With PBE0@PBE in GPAW 26.7.0, the ionisation energy, electron affinity and minimum direct gap were calculated for 15 films that contain zinc, and the table collects the results. Before these calculations, the structures were relaxed with PBEsol.

| crystal | crystal structure | film | ionisation energy (eV) | electron affinity (eV) | minimum direct gap (eV) |
|---|---|---|---|---|---|
| Zn3AsP5(001) | – | 14 Å, As at the surface | 5.580 | 2.8 | 3.1 |
| ZnSnP2(110) | I-42d | 6.0 Å | 5.965 | 4.7 | 1.6 |
| Mg3Zn2O5(001) | Immm | 15.0 Å | 6.101 | 2.3 | 3.8 |
| ZnTe(10-10) | wurtzite | 3.7 Å | 6.244 | 2.5 | 3.8 |
| MgZnO2(001) | I4_1/amd | 6.4 Å | 6.245 | 2.5 | 5.1 |
| Mg2ZnHg2Te5(010) | Cm | 4.5 Å | 6.255 | 2.9 | 3.4 |
| Zn2TeS(11-20) | R3m | 6.1 Å | 6.461 | 3.2 | 3.5 |
| ZnHgSeS(11-20) | R3m | 8.1 Å | 6.722 | 3.9 | 2.8 |
| ZnSe(110) | zinc blende | 10.0 Å | 6.739 | 3.2 | 3.5 |
| Zn3Hg2S5(11-20) | – | 8 Å, S at the surface | 6.910 | 3.8 | 3.1 |
| ZnCdSeS(11-20) | P3m1 | 6.1 Å | 7.040 | 3.2 | 3.8 |
| Sr2ZnWO6(010) | P2_1/c | 8.4 Å | 7.527 | 2.6 | 4.9 |
| ZnCl2(100) | Pna2_1 | 6.4 Å | 8.893 | 2.2 | 6.7 |
| CaZnF4(010) | Cmmm | 3.5 Å | 8.912 | 2.2 | 6.7 |
| BaZnF4(110) | Cmc2_1 | 4.0 Å | 9.263 | 1.2 | 8.1 |

The minimum direct gap and the electron affinity tend to move in opposite directions across the table. The tendency does not hold for Zn2TeS(11-20) and Zn3AsP5(001): the minimum direct gap of Zn2TeS(11-20) is larger (3.5 eV against 3.1 eV), but its electron affinity, 3.2 eV, is larger than that of Zn3AsP5(001), 2.8 eV. No crystal in the table exceeds the electron affinity of ZnSnP2(110) (4.7 eV), and none falls below that of BaZnF4(110) (1.2 eV). The mean electron affinity is 3.5 eV for the 4 crystals that contain sulfur and 2.6 eV for all others.